The change in volume per atom and distance to the site's neighbours of 6 point defects in crystals that contain silicon were computed in VASP at the SOGGA level and are listed here.

```
crystal	crystal structure	defect	change in volume (%)	mean distance to neighbours (Å)
Si	diamond	Te-doped, cell of 54 atoms	0.739	2.63
CoSi	P2_13	Fe-doped, cell of 32 atoms	0.440	2.52
Mn3Si	Fm-3m	16.7% Co	-0.964	2.40
SiB3	Imma	Bi-doped, cell of 64 atoms	2.075	2.20
HfSiO4	I4_1/amd	25% V	-2.433	2.11
Si3N4	P31c	Zn-doped, cell of 28 atoms	2.469	1.91
```

The distance to the site's neighbours ranges from 1.91 Å for Zn-doped Si3N4 to 2.63 Å for Te-doped Si. The distance to the site's neighbours and the change in volume per atom vary here without an evident connection.